# Calculated ionisation energy, surface energy relative to the bulk and H2 and electron affinity of films that contain germanium

Listed below are 10 films that contain germanium with their ionisation energy, surface energy relative to the bulk and H2 and electron affinity. All values were calculated with PBE, using VASP.

| crystal | crystal structure | film | ionisation energy (eV) | surface energy against bulk and H2 (J/m²) | electron affinity (eV) |
|---|---|---|---|---|---|
| SiGe2Sn(100) | C2/m | 20.5 Å, H-capped | 4.29 | 0.283 | 4.3 |
| GeSn(010) | Imm2 | 13.1 Å, H-capped | 4.39 | 0.411 | 4.3 |
| SiGe(001) | Pmma | 22.4 Å, H-capped | 4.55 | 0.635 | 3.8 |
| SiGeSn2(11-20) | R3m | 8.7 Å, H-capped | 4.57 | 0.344 | 3.7 |
| SiGe3Sn2(010) | Cm | 8.5 Å, H-capped | 4.62 | 0.330 | 3.7 |
| Si2Ge(001) | C2/c | 6.5 Å, H-capped | 4.70 | 0.142 | 3.6 |
| Ge2Sn(11-20) | P-3m1 | 4.3 Å, H-capped | 4.97 | 0.333 | 3.5 |
| SiGe5(11-20) | P3m1 | 4.0 Å, H-capped | 4.97 | 0.258 | 3.1 |
| Ge3Sn(11-20) | P3m1 | 6.3 Å, H-capped | 4.99 | 0.317 | 3.3 |
| Si3Ge(010) | P2_1/m | 5.8 Å, H-capped | 5.17 | 0.177 | 3.1 |

A larger electron affinity tends to go with a lower ionisation energy, though not in every case. Ge3Sn(11-20) and SiGe5(11-20) are an exception. The electron affinity of Ge3Sn(11-20), 3.3 eV, exceeds that of SiGe5(11-20), 3.1 eV, yet the ionisation energy of Ge3Sn(11-20) is higher: 4.99 eV against 4.97 eV. Taking the 6 crystals that contain tin, the electron affinity averages 3.8 eV, against 3.4 eV for the remainder.